**Calculated density of states near the Fermi level, distance to the site's neighbours and change in volume per atom: point defects in crystals that contain palladium**

12 point defects in crystals that contain palladium, density of states near the Fermi level, distance to the site's neighbours and change in volume per atom. All values calculated with r2SCAN in VASP 6.6.1.

\begin{tabular}{lrrrrr}
\hline
crystal & crystal structure & defect & DOS within 0.4 eV of the Fermi level (states/eV per atom) & mean distance to neighbours (Å) & change in volume (\%) \\
\hline
PdPtSi & I-4m2 & Al-doped, cell of 24 atoms & 0.36 & 2.507 & 0.38 \\
Al2Pd & antifluorite & 12.5\% Pt & 0.38 & 2.550 & 0.02 \\
Ni2Pd4Ge3 & Amm2 & 12.5\% Li & 0.24 & 2.556 & -1.30 \\
NiPdSi2 & Pmm2 & 12.5\% C & 0.30 & 2.573 & -1.46 \\
PdSe2 & Pa-3 & Cu-doped, cell of 24 atoms & 0.54 & 2.611 & -0.56 \\
Cu4Pd & P4\_2/m & Zn-doped, cell of 40 atoms & 0.29 & 2.618 & 0.34 \\
PdPtSi2 & Pmc2\_1 & 12.5\% Ge & 0.25 & 2.649 & 1.24 \\
Pd & fcc & W-doped, cell of 27 atoms & 1.36 & 2.719 & 0.00 \\
Pd3PtSi2Ge2 & Pm & 12.5\% Sn & 0.26 & 2.736 & 1.53 \\
NiCuPd4Sn2 & Pmmm & 25\% Pt & 0.38 & 2.786 & 0.25 \\
CdPd5As & P4/mmm & 20\% Zn & 0.33 & 2.826 & -0.29 \\
SrPd5 & P6/mmm & La-doped, cell of 36 atoms & 0.79 & 3.340 & -0.13 \\
\hline
\end{tabular}

W-doped Pd has the highest density of states near the Fermi level in the table (1.36 states/eV per atom), Ni2Pd4Ge3 with 12.5% Li the lowest (0.24 states/eV per atom). In this table, distance to the site's neighbours does not follow density of states near the Fermi level in any clear way.